## Calculated change in volume per atom and distance to the site's neighbours of point defects in crystals that contain chlorine

This entry collects change in volume per atom and distance to the site's neighbours for 7 point defects in crystals that contain chlorine. The values come from CHGNet 0.3.0 calculations carried out in the chgnet package.

<table>
<tr><th>crystal</th><th>crystal structure</th><th>defect</th><th>change in volume (%)</th><th>mean distance to neighbours (Å)</th></tr>
<tr><td>Cd2AsCl</td><td>P3m1</td><td>25% Cu, −1.2% biaxial strain in the (0001) plane</td><td>-8.49</td><td>2.57</td></tr>
<tr><td>TiHClO</td><td>Pmm2</td><td>25% S</td><td>-0.65</td><td>2.35</td></tr>
<tr><td>K2PtCl4</td><td>P4/mmm</td><td>Pd-doped, cell of 28 atoms</td><td>0.30</td><td>2.36</td></tr>
<tr><td>Mg2AsCl</td><td>P3m1</td><td>11.1% Se, −1.2% biaxial strain in the (0001) plane</td><td>0.62</td><td>2.57</td></tr>
<tr><td>Na4AgCl5</td><td>Immm</td><td>Te-doped, cell of 30 atoms</td><td>2.95</td><td>2.97</td></tr>
<tr><td>BaClF</td><td>P4/nmm</td><td>I-doped, cell of 24 atoms</td><td>3.59</td><td>3.49</td></tr>
<tr><td>Tl3Br2Cl</td><td>P-6m2</td><td>Zn-doped, −2.4% biaxial strain in the (0001) plane, cell of 24 atoms</td><td>3.77</td><td>2.94</td></tr>
</table>

Crystals with a larger change in volume per atom generally have a larger distance to the site's neighbours as well, though not without exception. Pd-doped K2PtCl4 and Cd2AsCl with 25% Cu run against this trend. The change in volume per atom of Pd-doped K2PtCl4 is larger (0.30 % versus -8.49 %), while its distance to the site's neighbours is smaller (2.36 Å versus 2.57 Å). The largest change in volume per atom here belongs to Zn-doped Tl3Br2Cl (3.77 %), and the smallest to Cd2AsCl with 25% Cu (-8.49 %).